# Computed maximum atomic spin moment and gap between filled and empty levels of arsenic-doped crystals that contain sulfur

The maximum atomic spin moment and gap between filled and empty levels shown here for 6 arsenic-doped crystals that contain sulfur come from HSE06 calculations run in the unnamed code. The crystal structures had been relaxed with r2SCAN before these calculations.

```
crystal     crystal structure                      defect  max. spin moment of an atom (μB)  gap between filled and empty levels (eV)
Ga2Ag2TeS3                 C2  As-doped, cell of 32 atoms                             0.272                                     0.000
Ga2Ag2Te3S                 C2  As-doped, cell of 32 atoms                             0.304                                     0.491
ZnCu2SiS4              Pmn2_1  As-doped, cell of 32 atoms                             0.228                                     0.692
Mg2ZnCd2S5               Imm2  As-doped, cell of 30 atoms                             0.389                                     1.018
Hg3S2Cl2                I2_13  As-doped, cell of 28 atoms                             0.322                                     1.352
Ga2TeS2                I4_1md  As-doped, cell of 30 atoms                             0.458                                     1.499
```

The largest maximum atomic spin moment in the table belongs to As-doped Ga2TeS2 (0.458 μB), the smallest to As-doped ZnCu2SiS4 (0.228 μB). Crystals with a larger gap between filled and empty levels mostly have a larger maximum atomic spin moment as well. As-doped ZnCu2SiS4 and As-doped Ga2Ag2TeS3 go against this tendency. The gap between filled and empty levels of As-doped ZnCu2SiS4 is larger (0.692 eV against 0.000 eV), but its maximum atomic spin moment is smaller (0.228 μB against 0.272 μB).